Listed are 14 crystals that contain vanadium with their elastic constant C12, elastic constant C13, density and elastic constant C44, each calculated with PET-OMAD-S in UPET.

| crystal | C12 (GPa) | C13 (GPa) | density (g/cm³) | C44 (GPa) |
|---|---|---|---|---|
| Ti3VWC5 (R3m) | 152.76 | 191 | 7.491 | 186 |
| VInCd2As4 (I-4) | 54.66 | 53 | 5.532 | 15 |
| Nb2V2CN3 (P4mm) | 236.19 | 169 | 7.299 | 77 |
| TaNb3V2N6 (P-62m) | 165.18 | 155 | 8.973 | 197 |
| Ta2V3MoC6 (P3m1) | 177.80 | 212 | 9.702 | 200 |
| Hf4VC5 (R-3m) | 124.80 | 137 | 11.925 | 195 |
| TaNb2V2N5 (R3m) | 172.46 | 258 | 9.192 | 158 |
| NbVC2 (P4/mmm) | 220.50 | 131 | 6.962 | 121 |
| VWSi2C4 (P3m1) | 133.70 | 152 | 6.322 | 44 |
| V2SiC (P4/mmm) | 172.49 | 89 | 5.150 | 66 |
| V2Se5 (I4/mmm) | 87.30 | 37 | 3.553 | 7 |
| Ta2NbV3C6 (P-6) | 210.35 | 145 | 8.580 | 108 |
| Ti8V2C3N3 (P3m1) | 162.47 | 102 | 5.224 | 39 |
| Ta5VC6 (P-3m1) | 174.58 | 223 | 13.436 | 213 |

Crystals with a higher density tend to have a higher elastic constant C44 as well. The tendency does not hold for VInCd2As4 and V2SiC: the density of VInCd2As4 is higher (5.532 g/cm³ against 5.150 g/cm³), but its elastic constant C44, 15 GPa, is lower than that of V2SiC, 66 GPa. The 5 crystals that contain tantalum have a mean density of 9.977 g/cm³, the others one of 6.606 g/cm³.